The table lists the elastic constant C44, volume per atom, elastic constant C33 and elastic constant C13 of 9 crystals that contain tantalum, calculated with PBE in the unnamed code.

| crystal | C44 (GPa) | volume per atom (Å³) | C33 (GPa) | C13 (GPa) |
|---|---|---|---|---|
| TaN (NiAs type) | 209 | 10.7 | 634.1 | 170 |
| TaNb2P3 (P-6m2) | 188 | 16.0 | 401.3 | 147 |
| Ta2N (P-31m) | 166 | 13.5 | 472.1 | 198 |
| TaW6Mo (R-3m) | 148 | 16.3 | 464.2 | 198 |
| HfTaN2 (P-6m2) | 139 | 11.2 | 578.5 | 147 |
| TaSi2 (P6_422) | 136 | 14.7 | 460.9 | 87 |
| TaW2N3 (P-6m2) | 125 | 10.5 | 693.8 | 241 |
| TaP (I4_1md) | 116 | 15.9 | 306.9 | 127 |
| TaInO3 (R32) | 25 | 15.3 | 164.3 | 85 |

Volume per atom and elastic constant C33 mostly run opposite: a larger volume per atom usually comes with a lower elastic constant C33. One exception is TaW6Mo compared with TaInO3: a larger volume per atom (16.3 Å³ against 15.3 Å³), but a higher elastic constant C33 (464.2 GPa against 164.3 GPa). The 4 crystals that contain nitrogen have a mean volume per atom of 11.5 Å³, the others one of 15.6 Å³. Measured volumes are usually slightly smaller than those from PBE, so its densities are slightly low.